**Point defects in crystals that contain nitrogen: change in volume per atom and density of states near the Fermi level**

The following table contains calculated values of the change in volume per atom and density of states near the Fermi level for 11 point defects in crystals that contain nitrogen. The calculations were carried out in VASP 6.6.1 with PBE.

| crystal | crystal structure | defect | change in volume (%) | DOS within 0.4 eV of the Fermi level (states/eV per atom) |
|---|---|---|---|---|
| MoN | P6_3/mmc | 6.25% Sn | 2.5 | 0.43 |
| Zr2AlN | P6_3/mmc | 12.5% O | -0.2 | 0.40 |
| Hf3NbN4 | Pm-3m | 8.33% Zr | 0.3 | 0.39 |
| ZrHf2TiN4 | P2/m | W-doped, cell of 32 atoms | 0.1 | 0.36 |
| WMo7N8 | P-6m2 | 14.3% Bi | 9.0 | 0.34 |
| TaN | P6_3/mmc | 25% S | 9.7 | 0.33 |
| ZrNbN2 | P-3m1 | C-doped, cell of 32 atoms | 0.2 | 0.33 |
| Zr2HfCrN4 | R3m | Mo-doped, cell of 32 atoms | 1.1 | 0.32 |
| Hf5C2N3 | R-3m | Se-doped, cell of 30 atoms | 4.4 | 0.24 |
| ScN | rock salt | 12.5% C | 1.4 | 0.20 |
| AlGaPN | Pmm2 | Zn-doped, cell of 32 atoms | -0.2 | 0.12 |

No clear relation between the change in volume per atom and the density of states near the Fermi level is seen in this table. A mean change in volume per atom of 0.3 % is found for the 4 crystals that contain zirconium, compared with 3.9 % for the rest.